**Density of states near the Fermi level, volume per atom and formation energy of crystals that contain tellurium**

Calculated with vdW-DF-cx in VASP, the density of states near the Fermi level, volume per atom and formation energy of 7 crystals that contain tellurium are listed here.

```
crystal           DOS within 0.2 eV of the Fermi level (states/eV per atom)  volume per atom (Å³)  formation energy (eV/atom)
Ti3Te5Se (R3)                                                           0.5                 25.03                      −0.797
InTe (rock salt)                                                        0.5                 29.58                      −0.295
CrAgTe2 (P-3m1)                                                         0.3                 23.08                      −0.043
CrCuTe2 (P-3m1)                                                         0.3                 20.80                      −0.032
CrAuTe2 (P-3m1)                                                         0.4                 22.86                       0.030
BeTe (NiAs type)                                                        0.2                 19.17                       0.041
BeTe (rock salt)                                                        0.3                 19.10                       0.056
```

The largest volume per atom is that of InTe, at 29.58 Å³, and the smallest is that of BeTe (rock salt), at 19.10 Å³. Broadly, formation energy falls as volume per atom rises. An exception is InTe. Its volume per atom, 29.58 Å³, is larger than that of Ti3Te5Se, 25.03 Å³, but its formation energy, −0.295 eV/atom, is higher than the −0.797 eV/atom of Ti3Te5Se. The volume per atom shows no steady trend along CrCuTe2 20.80 Å³, CrAgTe2 23.08 Å³, CrAuTe2 22.86 Å³, where a single element is replaced by the next one down its group.